For 8 crystals of three elements I calculated the band gap, transverse speed of sound and longitudinal speed of sound with PBEsol, using VASP 6.6.1, and collected the results in the table below.

```
crystal           band gap (eV)  transverse speed of sound (km/s)  longitudinal speed of sound (km/s)
Li2HfN2 (P-3m1)           1.849                              4.10                                 6.5
TiWC (P3m1)               0.000                              3.39                                 6.2
CaCuP (P-62m)             0.000                              3.28                                 5.8
ScAlAs2 (P4/mmm)          0.000                              3.04                                 5.5
Y3SnC (Pm-3m)             0.000                              3.40                                 5.5
KAgO2 (P2_1/c)            0.539                              2.38                                 4.5
BeSeO4 (I-4)              4.116                              2.83                                 4.5
ScPb3S4 (Pm-3m)           0.000                              2.00                                 3.9
```

Longitudinal speed of sound and transverse speed of sound broadly move in the same direction in this set: a higher longitudinal speed of sound tends to come with a higher transverse speed of sound. Compare CaCuP with Y3SnC. Although CaCuP has the higher longitudinal speed of sound, 5.8 km/s against 5.5 km/s, its transverse speed of sound of 3.28 km/s is lower than that of Y3SnC, 3.40 km/s. The highest transverse speed of sound in the table belongs to Li2HfN2 (4.10 km/s). The lowest belongs to ScPb3S4 (2.00 km/s).